Calculations with PBEsol in the unnamed plane-wave code give the volume per atom, band gap and density of the 9 crystals that contain sodium shown in the table. The mean atomic mass is not a result of the calculations. It follows directly from the chemical formula.

| crystal | structure | mean atomic mass (u) | volume per atom (Å³) | band gap (eV) | density (g/cm³) |
|---|---|---|---|---|---|
| NaCdI3 | cubic perovskite | 103.22 | 39.8 | 0.0 | 4.3 |
| NaI | rock salt | 74.95 | 32.8 | 3.6 | 3.8 |
| Na2I | antifluorite | 57.63 | 39.3 | 0.0 | 2.4 |
| NaY | CsCl type | 55.95 | 31.2 | 0.0 | 3.0 |
| Na3TeH | Pm-3m | 39.52 | 20.8 | 2.7 | 3.2 |
| NaCl | R3m | 29.22 | 22.3 | 4.8 | 2.2 |
| Na2CO3 | C2/m | 17.66 | 11.4 | 4.0 | 2.6 |
| NaOH | Cmcm | 13.33 | 10.4 | 3.0 | 2.1 |
| NaH | CsCl type | 12.00 | 12.7 | 0.8 | 1.6 |

As a rule, though not without exception, a crystal with a higher mean atomic mass also has a higher density. An exception: Na2I has a higher mean atomic mass than Na3TeH (57.63 u and 39.52 u), but the density of Na2I, 2.4 g/cm³, is lower than that of Na3TeH, 3.2 g/cm³. The volume per atom of Na2I is 39.3 Å³, that of Na3TeH is 20.8 Å³. This difference outweighs the heavier atoms of Na2I, and so Na2I is less dense than Na3TeH.